### Calculated band gaps for crystals of space group I-42m

For 11 crystals of space group I-42m, the table gives the band gaps as calculated in GPAW at the LDA level. Before the calculations, each structure was relaxed using r2SCAN. Mean atomic masses need no calculation of the kind above. They are read off the chemical formula.

| crystal | mean atomic mass (u) | band gap (eV) |
|---|---|---|
| LaLuAl2O6 | 46.38 | 3.73 |
| HfAl2PbO6 | 53.56 | 2.37 |
| Ga3InP4 | 55.99 | 1.20 |
| MgAl2Se4 | 56.31 | 1.89 |
| ZrZnCu2Se4 | 74.95 | 0.73 |
| Cu2ZnSnSe4 | 78.38 | 0.00 |
| Mo3P | 79.71 | 0.00 |
| MgIn2Se4 | 81.40 | 0.88 |
| GaIn3Se4 | 91.26 | 0.00 |
| CdAg2GeTe4 | 113.90 | 0.00 |
| In2CdTe4 | 121.78 | 0.44 |

The mean band gap is 2.66 eV among the 3 crystals that contain aluminium and 0.41 eV among the rest. There is a tendency for the band gap to be smaller when the mean atomic mass is higher. In2CdTe4 and Cu2ZnSnSe4 run counter to this tendency. The mean atomic mass of In2CdTe4 (121.78 u) exceeds that of Cu2ZnSnSe4 (78.38 u), whereas the band gap of In2CdTe4 (0.44 eV) is larger than that of Cu2ZnSnSe4 (0.00 eV).